**Calculated formation energy and volume per atom of crystals that contain sulfur**

The table below lists the formation energy and volume per atom of 11 crystals that contain sulfur, as calculated with PET-OMAD-S in UPET. The mean atomic mass did not come from the calculations. It was obtained directly from the formula of each crystal.

| crystal | structure | formation energy (eV/atom) | volume per atom (Å³) | mean atomic mass (u) |
|---|---|---|---|---|
| Li2In4Bi2Se3S | C2 | -0.50 | 28.79 | 96.7 |
| Na3CaYS4 | P-43m | -1.35 | 26.66 | 36.2 |
| Zn2Cd2HgS5 | Cm | -0.61 | 22.44 | 71.6 |
| MgCd2S3 | I-4m2 | -0.90 | 23.97 | 57.6 |
| KGaS2 | I-42d | -1.02 | 24.77 | 43.2 |
| In4Te2SeS | Fmm2 | -0.33 | 28.28 | 103.2 |
| Ge3TeSeS | P3m1 | -0.19 | 22.42 | 76.1 |
| HfW2SnS8 | C2/m | -0.75 | 20.74 | 76.8 |
| HgSnPb3S5 | I4mm | -0.43 | 24.36 | 110.1 |
| AgAuHgSiS4 | I-4 | -0.28 | 21.57 | 82.7 |
| Zn6TeS5 | Cm | -0.72 | 20.57 | 56.7 |

Crystals with a higher formation energy tended to have a higher mean atomic mass as well. One exception was Ge3TeSeS, whose formation energy of -0.19 eV/atom was higher than the -0.50 eV/atom of Li2In4Bi2Se3S, while its mean atomic mass, 76.1 u, was lower than that of Li2In4Bi2Se3S, 96.7 u.